A table of volume per atom and formation energy for crystals that contain strontium

The table below lists the volume per atom and formation energy of 15 crystals that contain strontium, all calculated with PBEsol in VASP.

```
crystal             structure  volume per atom (Å³)  formation energy (eV/atom)
SrTiO3                    R3c                 11.83                       −3.29
Sr2FeWO6                Fm-3m                 12.33                       −2.47
Sr4MgTi3O10             I-4m2                 12.99                       −2.89
SrTaO3       cubic perovskite                 13.02                       −2.98
Sr2ZrNbO6                I4/m                 13.33                       −3.17
BaSrHf2O6               Fm-3m                 14.05                       −3.48
BaSrZrHfO6             P4/mmm                 14.23                       −3.45
Sr2NbBiO6                Pmm2                 16.64                       −2.46
Ba4SrCdO6                Pmmm                 18.62                       −2.37
SrHg2As2               I4/mmm                 24.49                       −0.37
SrPtSb                  P-6m2                 26.17                       −0.93
SrZrPI                    R3m                 26.29                       −1.15
SrLaSn8                  Amm2                 27.39                       −0.45
SrMg2Tl                P4/mmm                 28.75                       −0.10
Sr2TeS                   R-3m                 31.15                       −1.92
```

Among these crystals, Sr2TeS has the largest volume per atom (31.15 Å³). The smallest value, 11.83 Å³, is found for SrTiO3. Next, compare formation energy and volume per atom. In this table, a higher formation energy usually goes along with a larger volume per atom. Exceptions do occur, such as Sr2FeWO6 compared with BaSrZrHfO6. With −2.47 eV/atom against −3.45 eV/atom, Sr2FeWO6 has the higher formation energy, but its volume per atom (12.33 Å³) is smaller than that of BaSrZrHfO6 (14.23 Å³). The 9 crystals that contain oxygen have a mean volume per atom of 14.12 Å³. For the others, the mean is 27.37 Å³.